Using CP2K, the band gap and electron affinity of 17 films that contain aluminium were calculated with PBE+D3. The results are tabulated below. Before these calculations, the structures were relaxed with PBEsol.

```
crystal          crystal structure    film  band gap (eV)  electron affinity (eV)
CaLiAlF6(11-20)               P312  10.0 Å          6.303                     2.3
Al2O3(0001)                   R-3c   6.5 Å          5.195                     2.1
LiAlO2(001)               P4_12_12   6.3 Å          3.893                     2.6
Al5GaN6(10-10)                P31m   9.4 Å          2.842                     3.0
AlN(10-10)                wurtzite  10.8 Å          2.653                     3.0
AlInAsP(11-20)                P3m1   4.1 Å          1.931                     3.8
AlInO3(11-20)                  R3c   5.2 Å          1.670                     4.9
Al2BP3(100)                  I-4m2   3.6 Å          1.482                     4.1
InAlN2(010)                 Pna2_1  16.6 Å          1.416                     4.2
Al4InP5(11-20)                 R3m   7.8 Å          1.387                     4.3
AlGaBi2(11-20)                P3m1   4.5 Å          1.150                     3.6
Al2SbAs(11-20)                P3m1  10.4 Å          1.054                     4.0
Al2AsP(11-20)                  R3m  17.7 Å          1.005                     4.4
AlIn2Sb3(100)                I-4m2   9.1 Å          0.731                     3.9
AlB2PN2(100)                  Imm2   5.1 Å          0.631                     4.5
Al2GaIn3N6(010)                 Cm   5.0 Å          0.610                     4.4
GaAlSb2(100)                 P-4m2  19.6 Å          0.588                     4.0
```

In general, the electron affinity is smaller where the band gap is larger. An exception is seen for AlInO3(11-20) and GaAlSb2(100): AlInO3(11-20) has the larger band gap of the two (1.670 eV against 0.588 eV), yet its electron affinity is larger (4.9 eV against 4.0 eV). AlInO3(11-20) shows the largest electron affinity of the table and Al2O3(0001) the smallest.